Crystals that contain cadmium: elastic constant C12, formation energy, elastic constant C13 and Poisson's ratio from calculation

The values in the table are the elastic constant C12, formation energy, elastic constant C13 and Poisson's ratio of 12 crystals that contain cadmium, each calculated with PBEsol in GPAW 26.7.0.

| crystal | structure | C12 (GPa) | formation energy (eV/atom) | C13 (GPa) | Poisson's ratio |
|---|---|---|---|---|---|
| AlGaCdTe4 | I-4 | 18.6 | -0.3649 | 25.56 | 0.260 |
| Zn2CdTe2Se | I-4m2 | 26.9 | -0.4467 | 42.75 | 0.324 |
| ZnCd2Te3 | P3m1 | 32.0 | -0.3714 | 29.56 | 0.332 |
| CaCd2Sb2 | P-3m1 | 34.6 | -0.4547 | 26.36 | 0.312 |
| AlCd2CuTe4 | I-42m | 40.6 | -0.3276 | 41.49 | 0.331 |
| MgZnCd2S4 | P3m1 | 49.7 | -0.8632 | 43.94 | 0.355 |
| Cd2SeS | I-42d | 51.3 | -0.6006 | 51.36 | 0.368 |
| MgZn2CdS4 | P3m1 | 52.8 | -0.9056 | 45.82 | 0.349 |
| CdAg2SiS4 | I-42m | 62.2 | -0.4581 | 60.91 | 0.379 |
| ZnCdO2 | P-4m2 | 79.4 | -1.2074 | 117.67 | 0.406 |
| Zn3CdO4 | P3m1 | 105.6 | -1.3179 | 103.96 | 0.391 |
| ZrCdN2 | R-3m | 119.8 | -0.8161 | 107.24 | 0.347 |

No crystal in the table exceeded the Poisson's ratio of ZnCdO2, which came to 0.406, and none fell below the 0.260 of AlGaCdTe4. Broadly, the crystals with the higher elastic constants C13 were also those with the higher Poisson's ratios. One exception was ZrCdN2 compared with Cd2SeS. Its elastic constant C13 was higher, at 107.24 GPa versus 51.36 GPa, but its Poisson's ratio, at 0.347, was lower than the 0.368 of Cd2SeS.